Listed: minimum direct gap and electron affinity of 9 films that contain tin, computed with PW91 in GPAW. Structures were relaxed beforehand with PBE, not with the method used here.

\begin{tabular}{lrrrr}
\hline
crystal & crystal structure & film & minimum direct gap (eV) & electron affinity (eV) \\
\hline
Si5Sn(11-20) & P3m1 & 4.0 Å, H-capped & 2.1 & 3.09 \\
SiSn(11-20) & R-3m & 4.2 Å, H-capped & 1.9 & 3.19 \\
SnSiO4(100) & P-42\_1m & 9.1 Å & 1.9 & 5.60 \\
SnPbTeS(11-20) & R3m & 8.8 Å & 1.1 & 3.67 \\
GeSn2Te2Se(010) & P2\_1/m & 4.3 Å & 1.0 & 3.69 \\
Ge2SnTe2S(010) & Cm & 8.4 Å & 1.0 & 4.00 \\
Ge2SnTe2Se(11-20) & P3m1 & 6.3 Å & 0.8 & 4.29 \\
Si3Ge4SnPbC(010) & Cm & 3.9 Å & 0.7 & 4.23 \\
SnO2(001) & Pbcn & 10.6 Å & 0.5 & 6.87 \\
\hline
\end{tabular}

A tendency is seen: as the electron affinity rises, the minimum direct gap mostly falls. The trend is not followed by SnSiO4(100) and GeSn2Te2Se(010). The electron affinity of SnSiO4(100) is larger (5.60 eV, against 3.69 eV for GeSn2Te2Se(010)), while the minimum direct gap of SnSiO4(100), at 1.9 eV, is larger than the 1.0 eV of GeSn2Te2Se(010). The electron affinity ranges from 3.09 eV for Si5Sn(11-20) to 6.87 eV for SnO2(001).